The rows hold 6 crystals that contain oxygen. Their maximum zone-centre phonon frequency without LO shift, minimum optical phonon frequency and band gap are calculated values, obtained with vdW-DF2 in SIESTA. The mean atomic masses need no calculation. The formulas fix them.

| crystal | structure | mean atomic mass (u) | max. phonon at Γ, no LO shift (cm⁻¹) | min. optical phonon at Γ (cm⁻¹) | band gap (eV) |
|---|---|---|---|---|---|
| ScAlO3 | R3m | 23.99 | 632 | 193.72 | 3.8 |
| AlInO3 | R3m | 37.96 | 602 | 170.95 | 1.7 |
| ZnSnO2 | P4mm | 54.02 | 472 | 150.46 | 1.6 |
| Ti2GeO6 | C2 | 29.37 | 887 | 94.70 | 3.3 |
| BaSrHfNbO6 | Pmmm | 59.23 | 703 | −44.12 | 0.0 |
| SiO2 | P6_222 | 20.03 | 1125 | −68.05 | 5.5 |

At the top for band gap stands SiO2, with 5.5 eV. At the bottom stands BaSrHfNbO6, with 0.0 eV. Without exception, a crystal that ranks above another in mean atomic mass ranks below it in band gap. Negative values in the table mark imaginary frequencies. An imaginary mode means the structure is not stable in this form.